# Calculated volume per atom and band gap of crystals of space group P6_3/mmc that contain oxygen

For each of 10 crystals of space group P6_3/mmc that contain oxygen, the table lists the volume per atom and band gap. These are computed values, obtained with LDA as implemented in GPAW 26.7.0.

| crystal | volume per atom (Å³) | band gap (eV) |
|---|---|---|
| ScGaO3 | 10.863 | 2.788 |
| YScO3 | 12.849 | 3.187 |
| GaInO3 | 11.399 | 1.593 |
| AlInO3 | 10.630 | 2.511 |
| GaCuO2 | 10.791 | 1.032 |
| ScAuO2 | 13.180 | 1.758 |
| GaBiO3 | 13.202 | 1.198 |
| GeO2 | 20.961 | 2.662 |
| YMnO3 | 11.840 | 0.000 |
| CsInO2 | 16.078 | 2.314 |

The largest band gap in the table belongs to YScO3, at 3.187 eV. The smallest belongs to YMnO3, at 0.000 eV. Sorting the crystals by band gap does not bring the volume per atom into any recognisable order. The mean band gap is 2.578 eV for the 3 crystals that contain scandium and 1.616 eV for all others.

Densities calculated with LDA are usually slightly too high, because the volumes come out slightly smaller than measured.